## Crystals that contain silicon compared by volume per atom, density and net spin moment per atom

Here are 11 crystals that contain silicon. Their volume per atom, density and net spin moment per atom were calculated with PBEsol in GPAW 26.7.0.

| crystal | structure | volume per atom (Å³) | density (g/cm³) | net moment per atom (μB) |
|---|---|---|---|---|
| FeCu2SiTe4 | Fmm2 | 25.35 | 5.908 | 0.00 |
| TiSi2 | fluorite | 16.95 | 3.398 | 0.05 |
| NbIr2MoSi2 | Pmc2_1 | 14.33 | 12.159 | 0.07 |
| CoNi2Ir3Si3 | P3m1 | 13.49 | 11.450 | 0.12 |
| Cr3Si4As2 | C222 | 12.67 | 6.088 | 0.16 |
| Co2Pt2SiGe | P3m1 | 13.42 | 12.555 | 0.18 |
| Co3W3SiGe2 | P-62m | 12.94 | 12.859 | 0.26 |
| FeSi | P6/mmm | 12.75 | 5.464 | 0.55 |
| ZrFe6Si6 | P6/mmm | 12.08 | 6.292 | 0.55 |
| Al2Fe6Si3Sn | P3m1 | 13.84 | 5.920 | 0.67 |
| Fe6Si | R-3m | 10.90 | 7.901 | 1.69 |

A larger net spin moment per atom usually goes with a smaller volume per atom. An exception: Al2Fe6Si3Sn has a larger net spin moment per atom than Cr3Si4As2 (0.67 μB, 0.16 μB), and still its volume per atom is larger (13.84 Å³, 12.67 Å³). Mean net spin moment per atom: 0.69 μB for the 5 crystals that contain iron, 0.14 μB for the others.